Results for films that contain carbon: work function and density of states near the Fermi level

Listed below are the work function and density of states near the Fermi level of 12 films that contain carbon, as calculated with PBE in SIESTA. The atomic positions and cell shapes were relaxed with PBEsol first.

```json
[
  {"crystal": "Zr6CN5(010)", "crystal structure": "Cmmm", "film": "6.9 Å", "work function (eV)": 2.1, "DOS within 0.2 eV of the Fermi level (states/eV per atom)": 0.255},
  {"crystal": "Zr4CN3(010)", "crystal structure": "C2/m", "film": "8.1 Å", "work function (eV)": 2.5, "DOS within 0.2 eV of the Fermi level (states/eV per atom)": 0.373},
  {"crystal": "V2C(10-10)", "crystal structure": "CdI2 type", "film": "7.5 Å", "work function (eV)": 2.8, "DOS within 0.2 eV of the Fermi level (states/eV per atom)": 1.011},
  {"crystal": "Ta2Nb3CN4(110)", "crystal structure": "I4/mmm", "film": "6.6 Å", "work function (eV)": 2.8, "DOS within 0.2 eV of the Fermi level (states/eV per atom)": 0.589},
  {"crystal": "Nb4CN2(100)", "crystal structure": "I-4m2", "film": "4.4 Å", "work function (eV)": 3.0, "DOS within 0.2 eV of the Fermi level (states/eV per atom)": 0.588},
  {"crystal": "Mo2C(001)", "crystal structure": "Pbcn", "film": "5.2 Å", "work function (eV)": 3.3, "DOS within 0.2 eV of the Fermi level (states/eV per atom)": 0.686},
  {"crystal": "TaMoCN(11-20)", "crystal structure": "P-6m2", "film": "7.2 Å", "work function (eV)": 3.4, "DOS within 0.2 eV of the Fermi level (states/eV per atom)": 0.357},
  {"crystal": "Zr2AlC(10-10)", "crystal structure": "P6_3/mmc", "film": "5.7 Å", "work function (eV)": 3.5, "DOS within 0.2 eV of the Fermi level (states/eV per atom)": 0.887},
  {"crystal": "Zr2Ti3W5C10(11-20)", "crystal structure": "–", "film": "8 Å, Zr at the surface", "work function (eV)": 3.6, "DOS within 0.2 eV of the Fermi level (states/eV per atom)": 0.466},
  {"crystal": "TiC(110)", "crystal structure": "rock salt", "film": "4.6 Å", "work function (eV)": 3.7, "DOS within 0.2 eV of the Fermi level (states/eV per atom)": 0.508},
  {"crystal": "Zr3CN(0001)", "crystal structure": "R-3", "film": "15.8 Å", "work function (eV)": 4.1, "DOS within 0.2 eV of the Fermi level (states/eV per atom)": 0.675},
  {"crystal": "TaNbC2(10-10)", "crystal structure": "–", "film": "8 Å, C at the surface", "work function (eV)": 4.3, "DOS within 0.2 eV of the Fermi level (states/eV per atom)": 0.388}
]
```

Looking at the density of states near the Fermi level column, the values range from 0.255 states/eV per atom for Zr6CN5(010) up to 1.011 states/eV per atom for V2C(10-10). Knowing the work function of a crystal here does not tell you much about its density of states near the Fermi level.